### Crystals of space group P6_3/mmc and their computed band gap, mean nearest-neighbour distance and effective electron mass

The band gap, mean nearest-neighbour distance and effective electron mass shown in the table for 8 crystals of space group P6_3/mmc are not measured but computed, using rev-vdW-DF2 as implemented in VASP.

```
crystal  band gap (eV)  mean nearest-neighbour distance (Å)  electron mass (mₑ)
WTe2             0.789                               2.7367                0.42
WSe2             0.940                               2.5460                0.48
WS2              0.966                               2.4164                0.53
MoS2             0.845                               2.4092                0.61
BiF5             2.026                               1.9984                0.69
SbF5             3.862                               1.8828                0.79
AsF5             4.431                               1.7247                0.86
PF5              7.096                               1.5747                0.72
```

Of all the crystals in the table, PF5 has the largest band gap, at 7.096 eV, whereas WTe2 has the smallest band gap, at 0.789 eV. On the whole, the band gap and the mean nearest-neighbour distance move in opposite directions: where the band gap is larger, the mean nearest-neighbour distance is mostly smaller, with some exceptions. A counterexample is provided by WSe2, whose band gap of 0.940 eV is larger than the 0.845 eV of MoS2, while its mean nearest-neighbour distance (2.5460 Å) is nevertheless larger than the 2.4092 Å of MoS2. A clear group trend appears in PF5 7.096 eV, AsF5 4.431 eV, SbF5 3.862 eV, BiF5 2.026 eV: as one element is exchanged for its heavier neighbour in the same group, the band gap drops at every step.